### Results table: layer spacing, interlayer binding energy, mean nearest-neighbour distance and minimum direct gap of sheets that contain iodine

Calculated with PBE+D3(BJ) in VASP, the layer spacing, interlayer binding energy, mean nearest-neighbour distance and minimum direct gap of 6 sheets that contain iodine are collected in the table below.

```
crystal                          form  layer spacing (Å)  binding energy of the two layers (J/m²)  mean nearest-neighbour distance (Å)  minimum direct gap (eV)
Zn2PI              parallel, I over P              7.566                                     0.22                               2.4072                    0.744
Hf2IBrN2        turned 180°, I over N             10.073                                     0.33                               2.4145                    1.875
CuI               parallel, I over Cu              7.110                                     0.32                               2.5932                    1.866
MgI2              parallel, I over Mg              6.872                                     0.21                               2.9135                    3.886
CdI2               parallel, I over I              7.612                                     0.14                               3.0030                    2.578
PbI2      parallel, I over a deeper I              7.007                                     0.19                               3.2422                    2.469
```

As a general tendency, a larger minimum direct gap goes with a larger mean nearest-neighbour distance in this table. One exception: MgI2 has the larger minimum direct gap (3.886 eV against 2.469 eV for PbI2), yet its mean nearest-neighbour distance (2.9135 Å) is smaller than that of PbI2 (3.2422 Å). Of all entries, MgI2 has the largest minimum direct gap at 3.886 eV, while Zn2PI has the smallest at 0.744 eV.